The following table contains calculated values of the mean nearest-neighbour distance and density for 10 crystals of space group R3m that contain arsenic. The calculations were performed in UPET with PET-MAD-S 1.6. The mean atomic mass is included for reference. It is determined by the formula, not by the calculations.

\begin{tabular}{lrrr}
\hline
crystal & mean nearest-neighbour distance (Å) & mean atomic mass (u) & density (g/cm³) \\
\hline
Y4CdAs4S & 2.700 & 79.98 & 4.151 \\
Al4Ga4Sb7As & 2.608 & 82.13 & 4.809 \\
Ga5AsP2N2 & 2.129 & 51.35 & 5.017 \\
Al4Ga3As7 & 2.457 & 60.11 & 4.364 \\
Al6GaSb2As5 & 2.487 & 60.70 & 4.079 \\
GaIn4As3N2 & 2.292 & 78.18 & 5.978 \\
AlGa4As3N2 & 2.165 & 55.87 & 5.260 \\
Al8Bi4As3P & 2.520 & 81.72 & 5.019 \\
Mg2AsCl & 2.517 & 39.75 & 2.501 \\
GaIn4As5 & 2.583 & 90.36 & 5.492 \\
\hline
\end{tabular}

- In general, crystals with a larger mean nearest-neighbour distance also have a higher mean atomic mass, although the relation is not strict.
- This does not hold for Mg2AsCl and GaIn4As3N2. The mean nearest-neighbour distance is 2.517 Å for Mg2AsCl and 2.292 Å for GaIn4As3N2, whereas the mean atomic mass is 39.75 u for Mg2AsCl and 78.18 u for GaIn4As3N2, so that the mean atomic mass of Mg2AsCl is lower.
- A second exception is given by Y4CdAs4S and GaIn4As5. Of the two, the larger mean nearest-neighbour distance belongs to Y4CdAs4S (2.700 Å, against 2.583 Å for GaIn4As5), while its mean atomic mass of 79.98 u is nonetheless lower than the 90.36 u of GaIn4As5.
- Of the crystals in the table, Y4CdAs4S has the largest mean nearest-neighbour distance, at 2.700 Å, and Ga5AsP2N2 has the smallest, at 2.129 Å.